Films with (110) faces, band gap and ionisation energy

This entry lists 8 films with (110) faces together with their band gap and ionisation energy, which I obtained from r2SCAN calculations in GPAW 26.7.0.

| crystal | crystal structure | film | band gap (eV) | ionisation energy (eV) |
|---|---|---|---|---|
| SiO2(110) | I-42d | 7.1 Å | 4.37 | 8.3 |
| Cs2SnCl6(110) | Fm-3m | 14.6 Å | 3.18 | 7.5 |
| Cs2NaInCl6(110) | Fm-3m | 14.8 Å | 3.48 | 7.2 |
| AlP(110) | zinc blende | 15.5 Å | 1.59 | 6.0 |
| AlN(110) | zinc blende | 13.9 Å | 3.26 | 5.8 |
| MgSiAs2(110) | I-42d | 4.2 Å | 1.43 | 5.6 |
| GaAs(110) | zinc blende | 10.1 Å | 1.08 | 5.2 |
| BSb(110) | zinc blende | 7.4 Å | 0.38 | 4.9 |

SiO2(110) has the largest band gap in the table, 4.37 eV, and BSb(110) the smallest, 0.38 eV. On the whole, the ionisation energy is higher where the band gap is larger. Compare Cs2NaInCl6(110) with Cs2SnCl6(110): the first has the larger band gap (3.48 eV against 3.18 eV) and still the lower ionisation energy (7.2 eV against 7.5 eV).